Data set on point defects in crystals that contain yttrium, with change in volume per atom and density of states near the Fermi level

The table lists change in volume per atom and density of states near the Fermi level for 15 point defects in crystals that contain yttrium, all calculated with r2SCAN in the unnamed plane-wave code.

```json
[
  {"crystal": "YAl2", "crystal structure": "cubic Laves", "defect": "Zr-doped, cell of 24 atoms", "change in volume (%)": -1.8, "DOS within 0.4 eV of the Fermi level (states/eV per atom)": 0.4},
  {"crystal": "YZrHf2", "crystal structure": "Pmm2", "defect": "6.25% W", "change in volume (%)": -1.3, "DOS within 0.4 eV of the Fermi level (states/eV per atom)": 0.9},
  {"crystal": "Y2AlSi2", "crystal structure": "Immm", "defect": "Zn-doped, cell of 35 atoms", "change in volume (%)": 0.4, "DOS within 0.4 eV of the Fermi level (states/eV per atom)": 0.4},
  {"crystal": "Y2ZnPt", "crystal structure": "P4/mmm", "defect": "10% Ga", "change in volume (%)": -0.2, "DOS within 0.4 eV of the Fermi level (states/eV per atom)": 0.5},
  {"crystal": "YMgCu", "crystal structure": "P-62m", "defect": "11.1% Lu", "change in volume (%)": -0.6, "DOS within 0.4 eV of the Fermi level (states/eV per atom)": 0.8},
  {"crystal": "YSc4N5", "crystal structure": "I4/mmm", "defect": "Zr-doped, cell of 50 atoms", "change in volume (%)": -1.1, "DOS within 0.4 eV of the Fermi level (states/eV per atom)": 0.1},
  {"crystal": "YC2", "crystal structure": "I4/mmm", "defect": "B-doped, cell of 24 atoms", "change in volume (%)": 1.1, "DOS within 0.4 eV of the Fermi level (states/eV per atom)": 0.2},
  {"crystal": "Y3Pd4", "crystal structure": "R-3", "defect": "Ni-doped, cell of 28 atoms", "change in volume (%)": -0.6, "DOS within 0.4 eV of the Fermi level (states/eV per atom)": 0.5},
  {"crystal": "YSi2", "crystal structure": "I4_1/amd", "defect": "Ge-doped, cell of 30 atoms", "change in volume (%)": 0.7, "DOS within 0.4 eV of the Fermi level (states/eV per atom)": 0.4},
  {"crystal": "YZr2Ti", "crystal structure": "P3m1", "defect": "16.7% Lu", "change in volume (%)": 1.7, "DOS within 0.4 eV of the Fermi level (states/eV per atom)": 1.2},
  {"crystal": "YMgAg", "crystal structure": "P-62m", "defect": "Ca-doped, cell of 27 atoms", "change in volume (%)": 0.6, "DOS within 0.4 eV of the Fermi level (states/eV per atom)": 0.8},
  {"crystal": "YB4", "crystal structure": "P4/mbm", "defect": "Lu-doped, cell of 40 atoms", "change in volume (%)": -0.5, "DOS within 0.4 eV of the Fermi level (states/eV per atom)": 0.1},
  {"crystal": "YB2C2", "crystal structure": "P4/mbm", "defect": "La-doped, cell of 40 atoms", "change in volume (%)": 1.9, "DOS within 0.4 eV of the Fermi level (states/eV per atom)": 0.2},
  {"crystal": "YZrN2", "crystal structure": "R-3m", "defect": "Ti-doped, cell of 28 atoms", "change in volume (%)": -1.3, "DOS within 0.4 eV of the Fermi level (states/eV per atom)": 0.2},
  {"crystal": "YPt2Ge2", "crystal structure": "Cmme", "defect": "As-doped, cell of 30 atoms", "change in volume (%)": 0.4, "DOS within 0.4 eV of the Fermi level (states/eV per atom)": 0.5}
]
```

The data gave no sign of a clear link between density of states near the Fermi level and change in volume per atom. Of the crystals listed, La-doped YB2C2 had the largest change in volume per atom, 1.9 %, and Zr-doped YAl2 the smallest change in volume per atom, -1.8 %.